Calculated with PET-OMat-S in UPET: formation energy and volume per atom of 17 crystals of space group Pmmn. Mean atomic masses come from the formulas, not from the calculations.

```
crystal,formation energy (eV/atom),volume per atom (Å³),mean atomic mass (u)
ScAlN2,-1.54,10.1,24.99
Ti2CN,-1.37,9.9,30.44
ScGaN2,-0.97,10.7,35.67
ScInN2,-0.82,12.3,46.95
ZrSiN2,-0.81,10.1,36.83
Zr2SiC,-0.69,16.2,55.64
InPtSn,-0.49,22.9,142.87
CoSi,-0.42,11.2,43.51
WMoSi4,-0.41,13.6,65.36
SnPbTeS,-0.40,30.0,121.39
VNi4Mo,-0.16,11.8,63.61
Ni3Sb,-0.13,12.9,74.46
Mn3Fe3Ge2,-0.11,11.6,59.70
Cu3Ge,-0.01,12.7,65.82
Ag3Sb,0.02,19.8,111.34
Ni3Ru,0.11,11.6,69.29
Co3Ag,0.31,12.7,71.17
```

As a rule, where the mean atomic mass is higher, the volume per atom is larger too. Against the trend, Ni3Ru has a higher mean atomic mass than Zr2SiC, 69.29 u against 55.64 u, and a volume per atom that is smaller, 11.6 Å³ against 16.2 Å³.